The table lists the density and basal-plane phonon-limited electron mobility at 300 K of 16 crystals that contain nitrogen, calculated with r2SCAN in VASP 6.6.1. Mobilities combine HSE06 bands (VASP) with GGA electron–phonon couplings (Quantum ESPRESSO).

| crystal | structure | density (g/cm³) | basal-plane phonon-limited electron mobility at 300 K (cm²/(V s)) |
|---|---|---|---|
| AlSiCN | P3m1 | 3.245 | 372 |
| GaSiCN | P3m1 | 4.768 | 940 |
| GaAl3N4 | P3m1 | 4.027 | 1014 |
| SrZn2N2 | P-3m1 | 6.066 | 877 |
| ZrHfN2O | I4mm | 5.961 | 274 |
| Zr2CN4 | P-3m1 | 4.724 | 49 |
| MgGeN2 | I-42d | 4.425 | 775 |
| HfTiN2O | I4mm | 5.737 | 223 |
| MgBe2N2 | P-3m1 | 3.084 | 193 |
| GaAlN2 | I-42d | 4.747 | 1019 |
| ZrZnN2 | P3m1 | 6.226 | 18 |
| AlB2N3 | P3m1 | 3.392 | 294 |
| BaMg2N2 | P-3m1 | 4.538 | 54 |
| MoN2 | P-6m2 | 7.235 | 999 |
| MgZrN2 | R-3m | 5.207 | 283 |
| InSiCN | P3m1 | 5.559 | 679 |

No clear relation between the density and the basal-plane phonon-limited electron mobility at 300 K was found in this table. Replacing one element by the next member of its group did not change the basal-plane phonon-limited electron mobility at 300 K in a single direction: AlSiCN 372 cm²/(V s), GaSiCN 940 cm²/(V s), InSiCN 679 cm²/(V s).